**Crystals that contain oxygen: Debye temperature, Poisson's ratio and band gap**

The following table gives calculated values of Debye temperature, Poisson's ratio and band gap for 7 crystals that contain oxygen. All calculations used PBE and were run in the unnamed code.

| crystal | structure | elastic Debye temperature (K) | Poisson's ratio | band gap (eV) |
|---|---|---|---|---|
| Ag2O | CdI2 type | 218 | 0.39 | 0.00 |
| Eu3CdO4 | Pm-3m | 321 | 0.28 | 0.00 |
| EuO | rock salt | 354 | 0.23 | 0.00 |
| Na3LiO2 | Ibam | 310 | 0.37 | 0.82 |
| PbTiO3 | cubic perovskite | 480 | 0.28 | 1.66 |
| ZnSiO3 | Ibam | 420 | 0.39 | 3.43 |
| Sr4Hf3O10 | I4/mmm | 466 | 0.25 | 3.71 |

In general, the higher the Debye temperature, the larger the band gap, although the trend is not strict. Compare EuO and Na3LiO2: the Debye temperature is 354 K for EuO and 310 K for Na3LiO2, so EuO has the higher Debye temperature. Its band gap, however, is smaller: 0.00 eV against 0.82 eV.